# Change in volume per atom and distance to the site's neighbours of point defects in crystals that contain indium

Listed: 19 point defects in crystals that contain indium, with their change in volume per atom and distance to the site's neighbours from PBE calculations in VASP.

```
crystal,crystal structure,defect,change in volume (%),mean distance to neighbours (Å)
In2SbAs,R3m,25% Se,2.20,2.797
GaInAsP,Pm,"Sb-doped, cell of 24 atoms",2.07,2.732
In2CdO4,spinel,"Pb-doped, cell of 28 atoms",2.05,2.294
Ga2InN3,R3,8.33% O,1.61,2.155
InAs,I-4m2,"25% S, −1% biaxial strain in the (001) plane",1.41,2.681
InCuAgPt,Pmmm,25% Au,1.39,2.899
In2PN,P-4m2,"Pb-doped, cell of 32 atoms",1.14,2.474
Ga2In2As3P,R3m,"Se-doped, cell of 32 atoms",1.08,2.702
GaIn3N4,P-43m,"Mg-doped, cell of 32 atoms",0.77,2.113
Ga3InAs4,R3m,"Si-doped, cell of 32 atoms",0.42,2.466
AlIn3O6,R3,"Mo-doped, cell of 40 atoms",-0.19,2.122
Al2GaIn2As5,R3m,"Si-doped, cell of 30 atoms",-0.30,2.524
Sc4InN5,R-3m,20% O,-0.43,2.301
InSb,wurtzite,"Al-doped, cell of 36 atoms",-1.05,2.735
Ga4In2As3P3,P3m1,"Mg-doped, cell of 36 atoms",-1.21,2.543
Al2Ga2InSb5,R3m,6.67% Ge,-1.77,2.515
Ga2In2SbAs3,Pm,"Zn-doped, cell of 32 atoms",-1.85,2.546
InHg,R-3m,12.5% Zn,-3.20,3.038
InAgPCl,Cm,"25% Mg, +4.5% biaxial strain in the (10-10) plane",-4.12,2.542
```

The change in volume per atom does not follow the distance to the site's neighbours in any clear way. The distance to the site's neighbours of Sb-doped GaInAsP, 2.732 Å, is close to that of Al-doped InSb, 2.735 Å. Their changes in volume per atom, 2.07 % and -1.05 %, are not. The change in volume per atom is largest for In2SbAs with 25% Se (2.20 %) and smallest for InAgPCl with 25% Mg (-4.12 %).